**Table of calculated volume per atom, band gap, formation energy and Fermi velocity: crystals that contain gallium**

The volume per atom, band gap, formation energy and Fermi velocity of 10 crystals that contain gallium are listed in the table below. All values were calculated with LDA in GPAW.

| crystal | structure | volume per atom (Å³) | band gap (eV) | formation energy (eV/atom) | mean Fermi velocity (×10⁵ m/s) |
|---|---|---|---|---|---|
| MnGa2Co | Heusler | 11.6 | 0.0 | -0.130 | 1.6 |
| Ga2IrRu | Heusler | 13.2 | 0.0 | -0.425 | 7.2 |
| ScGa2 | P6/mmm | 16.6 | 0.0 | -0.634 | 5.7 |
| GaS | rock salt | 16.9 | 0.0 | -0.569 | 9.3 |
| AlGaAu | half-Heusler | 17.8 | 0.0 | -0.403 | 11.7 |
| GaAs | NiAs type | 18.5 | 0.0 | -0.029 | 9.1 |
| GaSb | Immm | 22.1 | 0.0 | 0.009 | 12.3 |
| GaSb | I-4m2 | 22.2 | 0.0 | 0.004 | 12.3 |
| GaAuTe2 | P-3m1 | 23.6 | 0.0 | -0.087 | 7.7 |
| GaBi | CsCl type | 23.7 | 0.0 | 0.108 | 12.4 |

The largest volume per atom in the table is found for GaBi (23.7 Å³), and the smallest volume per atom for MnGa2Co (11.6 Å³). A broad positive relation between Fermi velocity and volume per atom is seen: the crystals with a higher Fermi velocity mostly show a larger volume per atom. The tendency does not hold for AlGaAu and GaAuTe2. With a Fermi velocity of 11.7 ×10⁵ m/s, AlGaAu exceeds GaAuTe2 (7.7 ×10⁵ m/s), but its volume per atom, 17.8 Å³, is smaller than that of GaAuTe2, 23.6 Å³. Band gaps calculated with LDA are usually smaller than measured ones. Volumes obtained with LDA usually fall slightly below the measured values. The densities are correspondingly slightly too high.